Calculated Young's modulus and bulk modulus are given for 15 crystals that contain aluminium. The calculations were done with PBEsol in GPAW.

| crystal | structure | Young's modulus (GPa) | bulk modulus (GPa) |
|---|---|---|---|
| ScAlIn2N4 | P2/m | 300.07 | 205 |
| YAlN2 | R-3m | 267.76 | 199 |
| Al2CuIr | P4/mmm | 211.58 | 180 |
| AlCuIr | half-Heusler | 24.54 | 172 |
| Ti2AlB | P6_3/mmc | 185.73 | 117 |
| AlP | wurtzite | 112.50 | 87 |
| Al3In2P5 | Imm2 | 102.38 | 79 |
| AlAs | zinc blende | 99.68 | 72 |
| Al2InAs2P | Cm | 93.86 | 71 |
| Al2InSbAs2 | I-4m2 | 80.27 | 60 |
| SrAlGeH | P3m1 | 99.22 | 53 |
| MgZn2Al3Sb3Te3 | Cm | 60.97 | 49 |
| Al2InBi3 | P3m1 | 49.56 | 41 |
| AlInBi2 | P-4m2 | 45.83 | 40 |
| AlInTl2Se4 | I-42m | 39.73 | 32 |

Of all entries, the bulk modulus of ScAlIn2N4 is highest (205 GPa). That of AlInTl2Se4 is lowest (32 GPa). When the crystals are compared, a higher bulk modulus is usually matched by a higher Young's modulus. One exception is AlCuIr compared with SrAlGeH: AlCuIr has the higher bulk modulus of the two (172 GPa against 53 GPa), yet its Young's modulus is lower (24.54 GPa against 99.22 GPa).